**Crystals that contain gallium: formation energy and mean nearest-neighbour distance**

Using GPAW at the PBEsol level, we obtain the formation energy and mean nearest-neighbour distance for 18 crystals that contain gallium. The table below summarizes them.

```
crystal	structure	formation energy (eV/atom)	mean nearest-neighbour distance (Å)
Sc2GaInSe6	P-6m2	-0.91	2.618
Ta4GaSe8	F-43m	-0.78	2.493
Al3GaRu2	C2	-0.62	2.566
Li2GaInTe4	I-4	-0.58	2.673
CaGa2	I4_1/amd	-0.48	2.721
Ti2Ga	P6_3/mmc	-0.44	2.623
GaAlAs2	Ima2	-0.37	2.460
Ga3AlAs4	Cc	-0.33	2.459
Li4GaIn2Bi	R-3m	-0.31	2.819
KGa9Co2	P6/mmm	-0.29	2.515
Li2Ga2InAs	P3m1	-0.25	2.704
ScTaGa2Ag2	Pmc2_1	-0.24	2.598
Al3GaSb2As2	P3m1	-0.21	2.520
Mn2AlGaGe2	P4mm	-0.19	2.506
AlGa3Sb3As	Amm2	-0.15	2.570
TiGa12	Im-3	-0.13	2.774
GaB12C2	R-3m	0.02	1.685
GaBi	P4/nmm	0.03	2.946
```

Knowing the mean nearest-neighbour distance of a crystal in this table tells little about its formation energy. For the formation energy, GaBi marks the upper end of the table at 0.03 eV/atom, and Sc2GaInSe6 marks the lower end at −0.91 eV/atom. The mean nearest-neighbour distance hardly separates Sc2GaInSe6 from AlGa3Sb3As (2.618 Å against 2.570 Å), but the formation energy does: −0.91 eV/atom for Sc2GaInSe6, −0.15 eV/atom for AlGa3Sb3As.